This table holds calculated values, not measured ones: the minimum direct gap, volume per atom and formation energy of 14 crystals that contain hafnium, obtained with LDA in SIESTA 5.4.2.

```
crystal             structure  minimum direct gap (eV)  volume per atom (Å³)  formation energy (eV/atom)
ZrHfSi2O8                 I-4                      4.5                 9.449                     -3.5988
ZrHfTi2O8                 I-4                      3.3                10.293                     -3.7418
ZrHfO4               I4_1/amd                      3.5                10.466                     -3.9700
HfO2                 P4_2/nmc                      4.6                10.545                     -3.9982
HfO2                   Pca2_1                      4.5                10.643                     -4.0197
HfO2                   P2_1/c                      4.0                11.011                     -4.0320
HfSnPb2O6              P4/mmm                      2.4                13.523                     -2.2779
HfPbO3       cubic perovskite                      2.4                13.568                     -2.9509
HfO2                     C2/m                      5.2                13.944                     -3.9246
Hf2In2O7                 C2/m                      2.5                14.461                     -2.8247
Hf4CoIr3Sb4             P-43m                      1.3                19.453                     -0.8282
ZrHfS4                   P2/m                      0.6                20.759                     -1.8197
HfS2                   P6_3mc                      1.7                20.987                     -1.7838
Hf2SeS3                  P3m1                      1.2                21.237                     -1.7082
```

The largest minimum direct gap in the table belongs to HfO2 (C2/m), at 5.2 eV, and the smallest to ZrHfS4, at 0.6 eV. As a tendency, the formation energy falls as the minimum direct gap rises in this table. Compare HfO2 (C2/m) with HfO2 (P2_1/c). Although HfO2 (C2/m) has the larger minimum direct gap, 5.2 eV against 4.0 eV, its formation energy of -3.9246 eV/atom is higher than that of HfO2 (P2_1/c), -4.0320 eV/atom. If I take the 10 crystals that contain oxygen, their minimum direct gaps average 3.7 eV. For the rest of the table the average is 1.2 eV.